The surface energy and ionisation energy of films that contain mercury from calculation

This table holds calculated surface energy and ionisation energy for 9 films that contain mercury. The calculations used PBE and were run in VASP.

| crystal | crystal structure | film | surface energy (J/m²) | ionisation energy (eV) |
|---|---|---|---|---|
| Cd3Hg2SeS4(11-20) | R3m | 8.5 Å | 0.2 | 5.771 |
| Mg3HgSeS3(11-20) | P3m1 | 4.1 Å | 0.2 | 6.107 |
| CdHgTeSe(11-20) | R3m | 4.6 Å | 0.1 | 5.394 |
| Cs2HgO2(110) | I4/mmm | 12.8 Å | 0.1 | 3.579 |
| Zn2Hg2TeSe2S(11-20) | R3m | 10.7 Å | 0.1 | 5.411 |
| Zn2Hg3Te4Se(010) | Cm | 9.0 Å | 0.1 | 5.127 |
| HgWTeO6(100) | P-42_1m | 5.3 Å | 0.2 | 7.319 |
| Mn2HgS3(100) | Imm2 | 8.1 Å | 0.4 | 4.657 |
| MgCd3HgTe5(100) | Imm2 | 4.7 Å | 0.2 | 5.371 |

The ionisation energy is highest for HgWTeO6(100) (7.319 eV) and lowest for Cs2HgO2(110) (3.579 eV). In this table, the surface energy and the ionisation energy show no clear relation.